# Surface energy and mean nearest-neighbour distance across films with (11-20) faces

The following table collects calculated values of the surface energy and mean nearest-neighbour distance for 13 films with (11-20) faces. Each value was obtained with EAM, as implemented in LAMMPS 22 Jul 2025.

\begin{tabular}{lrrrr}
\hline
crystal & crystal structure & film & surface energy (J/m²) & mean nearest-neighbour distance (Å) \\
\hline
Cu2Au(11-20) & CdI2 type & 6.8 Å & 1.61 & 2.523 \\
Al5Ag2(11-20) & R-3m & 7.2 Å & 1.07 & 2.783 \\
AuPt(11-20) & WC type & 5.6 Å & 1.57 & 2.643 \\
Ag3Au(11-20) & R-3m & 5.7 Å & 1.09 & 2.761 \\
CoNiCu(11-20) & P3m1 & 5.0 Å & 2.00 & 2.466 \\
Ni(11-20) & hcp & 7.5 Å & 2.03 & 2.466 \\
AgAu2(11-20) & P-3m1 & 7.2 Å & 1.12 & 2.747 \\
Ag(11-20) & hcp & 7.3 Å & 0.76 & 2.828 \\
TiCu(11-20) & WC type & 5.4 Å & 1.67 & 2.643 \\
CoNiPt(11-20) & P3m1 & 6.5 Å & 2.47 & 2.496 \\
Ni2Pd(11-20) & P-3m1 & 5.2 Å & 1.79 & 2.487 \\
Zr(11-20) & hcp & 8.0 Å & 1.68 & 3.100 \\
CoCu2Ag(11-20) & P-6m2 & 3.9 Å & 1.55 & 2.509 \\
\hline
\end{tabular}

CoNiPt(11-20) and CoCu2Ag(11-20) have nearly the same mean nearest-neighbour distance, at 2.496 Å and 2.509 Å. Their surface energies, however, differ clearly: 2.47 J/m² and 1.55 J/m². The table shows a tendency for the surface energy to decrease as the mean nearest-neighbour distance increases. The tendency does not hold for Zr(11-20) and AgAu2(11-20): Zr(11-20) has the larger mean nearest-neighbour distance, 3.100 Å against 2.747 Å, but a higher surface energy, 1.68 J/m² against 1.12 J/m².